Here we give the density and volume per atom for 10 crystals that contain magnesium. These are calculated values, obtained with PET-OMat-S+D3(BJ) in UPET 0.3.1. Keep in mind that the mean atomic mass is taken from the formula and is not an output of the calculations.

```
crystal      structure  mean atomic mass (u)  density (g/cm³)  volume per atom (Å³)
Mg2TeS            P3m1                    52              3.2                27.152
Mg2CdO3         I4/mmm                    35              5.3                10.965
RbLaMgMoO6       F-43m                    44              5.8                12.572
MgCdTeS           P3m1                    74              4.3                28.580
Sr2MgWO6         Fm-3m                    48              6.3                12.640
Mg4Zn4Te7Se         Pm                    83              4.6                29.810
MgCdTe2         Pmn2_1                    98              4.8                33.857
Mg3P2            P-3m1                    27              2.4                18.726
MgSn3O4           I4mm                    56              5.4                17.110
MgCdBr2Cl2          Cm                    61              3.9                25.862
```

Sorting the table by volume per atom shows the mean atomic mass mostly increasing along with it. Compare Mg3P2 and RbLaMgMoO6. The volume per atom of Mg3P2 (18.726 Å³) is larger than that of RbLaMgMoO6 (12.572 Å³), but the mean atomic mass of Mg3P2 (27 u) is lower than that of RbLaMgMoO6 (44 u). Of all the crystals in the table, MgCdTe2 has the largest volume per atom (33.857 Å³) and Mg2CdO3 has the smallest volume per atom (10.965 Å³). If we split the table into crystals that contain oxygen and those that do not, the 4 in the first group have a mean volume per atom of 13.322 Å³ and the rest a mean of 27.331 Å³. A calculation of this type does not establish that a crystal can be made, and several of the crystals here exist only on paper.